### The calculated maximum atomic spin moment and outward shift of the neighbours of a set of vanadium vacancies

Here are 8 vanadium vacancies, each with its maximum atomic spin moment and outward shift of the neighbours as calculated using r2SCAN in VASP.

```
crystal   crystal structure                                     defect  max. spin moment of an atom (μB)  mean outward shift of neighbours (Å)
VCu3Se4               P-43m                V vacancy, cell of 31 atoms                               0.1                                   0.0
BiVO4                I4_1/a                V vacancy, cell of 23 atoms                               0.2                                   0.6
VTlAgF6               F-43m                V vacancy, cell of 35 atoms                               0.2                                   0.3
YVO4               I4_1/amd                V vacancy, cell of 35 atoms                               0.4                                  -0.5
MgV2O6                 C2/m                V vacancy, cell of 26 atoms                               0.8                                  -0.1
TaNbV2O8               Cmm2  V vacancy (site 2 of 2), cell of 23 atoms                               1.2                                   0.2
ZrVF6                 Fm-3m                V vacancy, cell of 31 atoms                               2.3                                   0.1
RbVBr3             P6_3/mmc                V vacancy, cell of 29 atoms                               2.5                                   0.3
```

The outward shift of the neighbours spans the range from -0.5 Å for the V vacancy in YVO4 to 0.6 Å for the V vacancy in BiVO4. Plotting the outward shift of the neighbours against the maximum atomic spin moment for these crystals would give a scatter with no clear trend.